The table below gives the maximum atomic spin moment, gap between filled and empty levels and distance to the site's neighbours of 14 point defects in crystals that contain oxygen, all calculated with HSE06 in the unnamed code.

| crystal | crystal structure | defect | max. spin moment of an atom (μB) | gap between filled and empty levels (eV) | mean distance to neighbours (Å) |
|---|---|---|---|---|---|
| ScVO4 | I4_1/amd | Hf-doped, cell of 48 atoms | 0.202 | 0.42 | 1.929 |
| LiO | P6_3/mmc | Zn-doped, cell of 72 atoms | 0.073 | 0.55 | 2.132 |
| YGaO3 | Pnma | Zn-doped, cell of 40 atoms | 0.205 | 0.76 | 2.037 |
| LaCuO2 | R-3m | 12.5% Cd | 0.151 | 0.76 | 2.131 |
| In2Si2O7 | C2/m | Zn-doped, cell of 33 atoms | 0.296 | 1.15 | 2.151 |
| MgWO4 | P2/c | Ag-doped, cell of 24 atoms | 0.566 | 1.41 | 2.223 |
| PbTiO3 | P4mm | As-doped, cell of 40 atoms | 0.163 | 1.45 | 1.920 |
| SrZrO3 | Pnma | P-doped, cell of 40 atoms | 0.489 | 1.63 | 2.468 |
| Si2N2O | Cmc2_1 | Au-doped, cell of 40 atoms | 0.296 | 1.68 | 2.027 |
| KPH2O4 | Fdd2 | Ge-doped, cell of 32 atoms | 0.405 | 2.16 | 1.752 |
| CrIn2TeO8 | Cmmm | N-doped, cell of 24 atoms | 1.865 | 2.23 | 1.651 |
| La2MgHfO6 | P2_1/c | N-doped, cell of 40 atoms | 0.708 | 2.35 | 2.151 |
| Y2Si2O7 | P2_1/m | B-doped, cell of 44 atoms | 0.388 | 2.52 | 1.470 |
| BaGeB2O6 | R-3 | N-doped, cell of 40 atoms | 0.508 | 3.38 | 1.429 |

The maximum atomic spin moment is largest for N-doped CrIn2TeO8, at 1.865 μB, and smallest for Zn-doped LiO, at 0.073 μB. There is a general tendency for the gap between filled and empty levels to be larger where the maximum atomic spin moment is larger. There are exceptions, such as Ag-doped MgWO4 compared with B-doped Y2Si2O7. The maximum atomic spin moment is larger for Ag-doped MgWO4, at 0.566 μB rather than 0.388 μB, and yet the gap between filled and empty levels is smaller, at 1.41 eV rather than 2.52 eV.